# Overview of density, formation energy and volume per atom in crystals of space group I4/mcm

The table lists the density, formation energy and volume per atom of 11 crystals of space group I4/mcm, calculated with SevenNet-l3i5+D3(BJ) in SevenNet. Mean atomic masses are taken from the formulas, while all other values are calculated.

```
crystal   density (g/cm³)  formation energy (eV/atom)  mean atomic mass (u)  volume per atom (Å³)
CaTiO3                4.0                     -3.2197                 27.19                11.248
CaSnO3                5.4                     -2.3045                 41.36                12.753
LaAlO3                6.5                     -3.4334                 42.78                10.897
SrZrO3                5.3                     -3.3197                 45.37                14.126
BaZrO3                6.1                     -3.3205                 55.31                15.130
SrHfO3                7.6                     -3.4876                 62.82                13.675
Cs3MgCl5              3.2                     -2.1146                 66.70                34.729
Cs3NiCl5              3.5                     -1.6415                 70.52                33.633
Cs3ZnCl5              3.5                     -1.9061                 71.26                34.081
Cs3CdCl5              3.6                     -1.8495                 76.49                35.721
BaPbO3                8.1                     -1.8045                 78.51                16.130
```

The volume per atom ranges from 10.897 Å³ for LaAlO3 to 35.721 Å³ for Cs3CdCl5. As a tendency, the mean atomic mass grows with the volume per atom across these crystals. Cs3MgCl5 has a larger volume per atom than BaPbO3 (34.729 Å³ against 16.130 Å³), yet its mean atomic mass is lower: 66.70 u against 78.51 u. The mean volume per atom is 34.541 Å³ among the 4 crystals that contain chlorine and 13.423 Å³ among the others.